The following table reports calculated elastic constant C12, formation energy, Poisson's ratio and Debye temperature for 6 crystals that contain phosphorus. The calculations were made with PBEsol, and VASP 6.6.1 was used throughout.

```
crystal	structure	C12 (GPa)	formation energy (eV/atom)	Poisson's ratio	elastic Debye temperature (K)
CsBe4P3	P4/mmm	8.8	-0.3844	0.190	473
InB3P4	P-4m2	66.9	-0.1234	0.239	622
ZnGeP2	I-42d	58.9	-0.2076	0.244	426
AlGa4P5	I-4m2	31.4	-0.4373	0.249	447
Al4Sb2AsP	I-42m	48.6	-0.2581	0.274	341
In3AsP2	P3m1	42.6	-0.1946	0.292	274
```

Taken as a whole, the table shows a higher formation energy for crystals whose elastic constant C12 is higher. An exception is found in ZnGeP2 and In3AsP2. The elastic constant C12 of ZnGeP2 is higher (58.9 GPa against 42.6 GPa), but its formation energy, at -0.2076 eV/atom, is lower than that of In3AsP2, at -0.1946 eV/atom. The highest formation energy in the table belongs to InB3P4 (-0.1234 eV/atom). The lowest is that of AlGa4P5 (-0.4373 eV/atom).